## The mean nearest-neighbour distance and density of crystals of space group Imm2

Listed below are the mean nearest-neighbour distance and density of 6 crystals of space group Imm2, as calculated in VASP 6.6.1 with SG4. Unlike the other columns, the mean atomic mass is not calculated but is determined by the formula alone.

```
crystal     mean nearest-neighbour distance (Å)  mean atomic mass (u)  density (g/cm³)
HfAu7Pt                                   2.793                194.71            19.01
Cu2SnTe3                                  2.581                104.77             6.25
Ga3In2As5                                 2.480                 81.34             5.47
Al2Ga3As5                                 2.448                 63.77             4.68
In4Cu4Se7S                                2.409                 81.15             5.70
Cu2SnS3                                   2.293                 57.00             4.86
```

Of the crystals in the table, HfAu7Pt has the largest mean nearest-neighbour distance (2.793 Å) and Cu2SnS3 the smallest (2.293 Å). The mean atomic mass and the mean nearest-neighbour distance tend to increase together: crystals with a higher mean atomic mass mostly show a larger mean nearest-neighbour distance. Compared with Al2Ga3As5, In4Cu4Se7S has the higher mean atomic mass (81.15 u against 63.77 u) and nevertheless the smaller mean nearest-neighbour distance (2.409 Å against 2.448 Å), contrary to the tendency.